### Current results on band gaps for crystals of space group P-43m

The table below lists the band gaps I have calculated so far for 13 crystals of space group P-43m, using PBEsol in GPAW 26.7.0 with local orbitals. The column of mean atomic mass is derived from the formula of each crystal rather than calculated.

| crystal | mean atomic mass (u) | band gap (eV) |
|---|---|---|
| NbCu3S4 | 51.5 | 1.613 |
| Cu3SbS4 | 55.1 | 0.000 |
| Al4Sb3As | 68.5 | 0.767 |
| Ag4SO | 79.9 | 0.800 |
| Cu4SO | 50.4 | 1.290 |
| NbCu3Se4 | 74.9 | 1.294 |
| In4SbP3 | 84.2 | 0.000 |
| In4Sb3As | 112.4 | 0.000 |
| Cu3AsS4 | 49.2 | 0.000 |
| In4AsP3 | 78.4 | 0.340 |
| In4BiP3 | 95.1 | 0.000 |
| NbCu3Te4 | 99.2 | 0.828 |
| Au4SO | 139.3 | 1.081 |

I split the table: the mean band gap is 1.245 eV for the 3 crystals that contain niobium and 0.428 eV for the remaining ones. I see no clear relation between mean atomic mass and band gap in this table.